Computed refractive index, density, mean nearest-neighbour distance and minimum optical phonon frequency of selected crystals of space group P4/mmm

The table below lists the refractive index, density, mean nearest-neighbour distance and minimum optical phonon frequency of 11 crystals of space group P4/mmm. All values were calculated with PBEsol in VASP.

| crystal | long-wavelength refractive index | density (g/cm³) | mean nearest-neighbour distance (Å) | min. optical phonon at Γ (cm⁻¹) |
|---|---|---|---|---|
| RbHf2AlO6 | 2.0 | 6.639 | 2.02 | 76 |
| CsKNb2O6 | 2.7 | 5.700 | 2.19 | −277 |
| RbHf2InO6 | 2.1 | 7.312 | 2.15 | −61 |
| CsLiNb2O6 | 2.6 | 5.419 | 2.17 | −259 |
| Ca2TaAlO6 | 2.1 | 5.525 | 2.03 | −95 |
| BaTi2PbO6 | 2.7 | 7.208 | 2.13 | −147 |
| Na2CaOF2 | 1.5 | 2.365 | 2.28 | 107 |
| Rb2TaNbO6 | 2.5 | 6.876 | 2.18 | −224 |
| Ba2HfTiO6 | 2.4 | 7.352 | 2.18 | −283 |
| KLaZr2O6 | 2.2 | 5.446 | 2.22 | −81 |
| CaLi4Se2I2 | 2.1 | 3.391 | 2.64 | 32 |

The minimum optical phonon frequency is highest for Na2CaOF2 (107 cm⁻¹) and lowest for Ba2HfTiO6 (−283 cm⁻¹). Looking down the table, one sees that the refractive index mostly runs opposite to the minimum optical phonon frequency: crystals with a higher minimum optical phonon frequency usually have a lower refractive index. BaTi2PbO6 is an exception to this trend: its minimum optical phonon frequency is higher than that of Ba2HfTiO6 (−147 cm⁻¹ against −283 cm⁻¹), yet its refractive index is higher (2.7 against 2.4). For the 3 crystals that contain niobium, the mean minimum optical phonon frequency comes to −253 cm⁻¹. The other crystals give a mean of −56 cm⁻¹. Readers new to phonon tables should keep in mind that a negative entry does not describe a real vibration. It stands for an imaginary frequency, and its presence shows that the structure is not stable in the form given.